For 14 crystals of three elements, the minimum direct gaps were calculated with LDA using CP2K. The results are collected in the following table. The crystal structures were relaxed beforehand with PBE. The mean atomic mass is not a product of the calculations. It is fixed by the chemical formula.

```
crystal            minimum direct gap (eV)  mean atomic mass (u)
Tl3ICl2 (P-6m2)                       1.87                135.16
Al3InSb4 (R3m)                        0.47                 85.35
Zn2Cd3S5 (R3m)                        0.87                 62.83
Al3InAs4 (R3m)                        0.63                 61.93
GaAlAs2 (C2)                          0.73                 61.64
YInN2 (I4_1/amd)                      1.21                 57.94
Ge2SnN4 (R3m)                         0.83                 45.71
GeSnO4 (P-42_1m)                      0.40                 42.56
K4ZnP2 (R-3m)                         0.89                 40.53
Al3InP4 (R3m)                         1.67                 39.96
SnSiO4 (I4_1/amd)                     1.64                 35.13
Sc6InN7 (R-3m)                        1.07                 34.47
Sc2GaN3 (C2/m)                        0.98                 33.61
Sc2AlN3 (I4/mmm)                      0.30                 26.49
```

The minimum direct gap ranges from 0.30 eV for Sc2AlN3 to 1.87 eV for Tl3ICl2. Within this set, the mean atomic mass shows no evident dependence on the minimum direct gap. The minimum direct gap decreases monotonically in the series Al3InP4 1.67 eV, Al3InAs4 0.63 eV, Al3InSb4 0.47 eV, in which one element descends through its group.